Computed volume per atom and density across crystals of space group R-3m that contain nitrogen

Here we compare volume per atom and density for 8 crystals of space group R-3m that contain nitrogen. The values come from calculations with r2SCAN, run in VASP 6.6.1. The mean atomic mass is not a calculated result. It follows from the formula.

| crystal | mean atomic mass (u) | volume per atom (Å³) | density (g/cm³) |
|---|---|---|---|
| Ti7CN6 | 30.8 | 9.62 | 5.3 |
| Zr2Ti2CN3 | 41.5 | 11.00 | 6.3 |
| La2AsN | 91.7 | 23.61 | 6.4 |
| Zr3N2 | 60.3 | 14.57 | 6.9 |
| Nb3Ru2N5 | 55.1 | 10.36 | 8.8 |
| GaIn3N4 | 58.8 | 11.86 | 8.2 |
| Hf3NbN4 | 85.6 | 11.38 | 12.5 |
| HgCN2 | 60.2 | 14.20 | 7.0 |

Compare the two ends. La2AsN shows the largest volume per atom, 23.61 Å³. Ti7CN6 shows the smallest volume per atom, 9.62 Å³. Crystals with a larger volume per atom mostly have a higher mean atomic mass as well. The trend is not strict. HgCN2 goes against this. Its volume per atom is larger than that of Hf3NbN4, 14.20 Å³ against 11.38 Å³. Yet its mean atomic mass is lower: 60.2 u against 85.6 u.